**The density of states near the Fermi level and maximum atomic spin moment of point defects in crystals that contain platinum**

This table brings together 8 point defects in crystals that contain platinum and reports their density of states near the Fermi level and maximum atomic spin moment, which we compute with PBEsol in SIESTA 5.4.2. The crystal structures rest on a relaxation with PBE, carried out before the present calculations.

```
crystal	crystal structure	defect	DOS within 0.4 eV of the Fermi level (states/eV per atom)	max. spin moment of an atom (μB)
VPt3	Cu3Au type	H interstitial, cell of 33 atoms	1.0	1.547
Al3CuPt	P-3m1	Co-doped, cell of 30 atoms	0.3	1.568
Fe5Ni4Pt	Pmmm	25% Co	0.9	2.803
TaFeNiPt	P4mm	25% Pd	1.0	2.915
Fe4PdPt3	Cmmm	8.33% Ni	0.8	2.961
FePt	R-3m	Pt vacancy, cell of 31 atoms	1.0	2.966
Mn3Co3Pt2	P4mm	25% Au	1.0	3.689
MnPtSb	half-Heusler	Pt vacancy, cell of 23 atoms	0.3	4.008
```

Across the table, the maximum atomic spin moment and the density of states near the Fermi level appear unrelated. With almost equal maximum atomic spin moment (1.547 μB for the H interstitial in VPt3, 1.568 μB for Co-doped Al3CuPt), the two crystals still reach quite different values of density of states near the Fermi level, 1.0 states/eV per atom and 0.3 states/eV per atom.